Crystals that contain zinc: minimum direct gaps

The table below lists the minimum direct gaps of 6 crystals that contain zinc, calculated with HSE06+SOC in the unnamed plane-wave code. All structures had first been relaxed with a separate method, PBE. You can get the mean atomic mass from the formula alone, without any calculation of the crystal.

```
crystal,structure,minimum direct gap (eV),mean atomic mass (u)
ZnF2,fluorite,6.53,34.46
ZnO,zinc blende,2.30,40.69
ZnS,zinc blende,3.21,48.72
MgZnSe2,P3m1,2.48,61.91
ZnSe,zinc blende,2.13,72.18
ZnTe,zinc blende,1.80,96.49
```

Start with the extremes: the minimum direct gap is largest for ZnF2, at 6.53 eV, and smallest for ZnTe, at 1.80 eV. In most cases a crystal with a larger minimum direct gap than another has a lower mean atomic mass.

One pair that goes against it is ZnS (minimum direct gap 3.21 eV, mean atomic mass 48.72 u) and ZnO (minimum direct gap 2.30 eV, mean atomic mass 40.69 u). ZnS has the larger minimum direct gap, yet its mean atomic mass is higher. Not every group series is steady: ZnO 2.30 eV, ZnS 3.21 eV, ZnSe 2.13 eV, ZnTe 1.80 eV. Here the minimum direct gap neither rises nor falls all the way.